Using GPAW with r2SCAN, we calculated the density of states near the Fermi level and work function of 10 films with (100) faces. The results are tabulated here. Prior to these calculations, the geometries were relaxed using PBEsol.

```
crystal         crystal structure                    film  DOS within 0.2 eV of the Fermi level (states/eV per atom)  work function (eV)
BaMgAlGe2(100)                  –  9 Å, Al at the surface                                                        0.4                3.29
WP(100)                    I4_1md                   8.0 Å                                                        0.4                4.96
Al5Ga(100)                   C2/m                  18.1 Å                                                        0.4                4.30
ZrCuSiP(100)               P4/nmm                   7.1 Å                                                        0.5                4.72
TaGa3(100)                 I4/mmm                   9.5 Å                                                        0.4                4.53
Ta3WMo(100)                     –  7 Å, Mo at the surface                                                        0.9                4.09
HfSi(100)                    Pnma                   6.8 Å                                                        0.4                2.78
CoNiSi4(100)               P4/nmm                   7.5 Å                                                        0.4                5.07
Ta2Se(100)                 P4/nmm                   5.0 Å                                                        0.5                3.82
WSiGe(100)                   Ibam                   4.0 Å                                                        0.7                4.85
```

Across the set, work function spans 2.78 eV (HfSi(100)) to 5.07 eV (CoNiSi4(100)). The tabulated values show no consistent link between density of states near the Fermi level and work function.